## Point defects in crystals that contain sulfur: distance to the site's neighbours and change in volume per atom

The table covers 13 point defects in crystals that contain sulfur. Its columns give the distance to the site's neighbours and change in volume per atom, computed with MACE-MPA-0 in MACE 0.3.16.

```
crystal     crystal structure                                           defect  mean distance to neighbours (Å)  change in volume (%)
Zn3SeS2                    R3                       Ga-doped, cell of 24 atoms                           2.3946                   0.0
MnZnS2                     Cm                       Mg-doped, cell of 32 atoms                           2.4587                   1.1
Mg6TeSe3S2               P3m1                       Br-doped, cell of 48 atoms                           2.8735                  -0.2
ZnS                    P6_3mc                                         4.17% Pt                           2.3893                   0.2
In2FeS4                spinel                                           25% Co                           2.3972                  -7.5
La3SO3                    R-3                       Sb-doped, cell of 28 atoms                           3.1718                   3.9
ScS                      R-3m  6.25% Ti, +3% biaxial strain in the (111) plane                           2.6019                  -0.5
MgZnSeS                  Pmm2                       Br-doped, cell of 32 atoms                           2.7504                   0.0
Ba3SeS2                 P-6m2                                         16.7% La                           3.0507                  -4.2
Cd4Te2SeS                 R3m                       Br-doped, cell of 32 atoms                           3.0080                  -0.2
ScIn3S6                    R3                       Ti-doped, cell of 40 atoms                           2.4948                  -0.8
SnS2                    Fd-3m                                           25% Cu                           2.4099                  -3.6
Mg3Zn3SeS5               P3m1                                             5% P                           2.4152                   0.6
```

These crystals show no clear relation between distance to the site's neighbours and change in volume per atom. Sb-doped La3SO3 has the largest distance to the site's neighbours in the table, at 3.1718 Å. ZnS with 4.17% Pt has the smallest distance to the site's neighbours, at 2.3893 Å.